The band gaps given here for 8 crystals that contain oxygen were obtained by calculation, with LDA as the method and GPAW as the code. Structural relaxation was carried out earlier with rev-vdW-DF2, and the relaxed structures served as input for these calculations. No calculation is needed for the mean atomic mass, since it follows from the formula alone.

```
crystal           mean atomic mass (u)  band gap (eV)
MgCdSn2O4 (Pm)                   54.77           0.59
MgPb3O4 (I4mm)                   88.74           2.08
Ge2Sb2O5 (P-3m1)                 52.09           0.00
CaSn2O3 (P4/nmm)                 54.25           1.29
MgSi2GeO6 (R3)                   24.91           2.92
TiBiO3 (P4mm)                    60.97           0.00
GeSn3O4 (I4mm)                   61.59           0.43
GeSnO2 (Pnma)                    55.83           1.88
```

The comparison of MgCdSn2O4 with GeSnO2 shows that nearly equal mean atomic mass (54.77 u against 55.83 u) can come with a clearly different band gap (0.59 eV against 1.88 eV). In this table, mean atomic mass and band gap show no clear relation to each other. For the 3 entries that contain magnesium, the band gap averages 1.86 eV, compared with 0.72 eV for all other entries.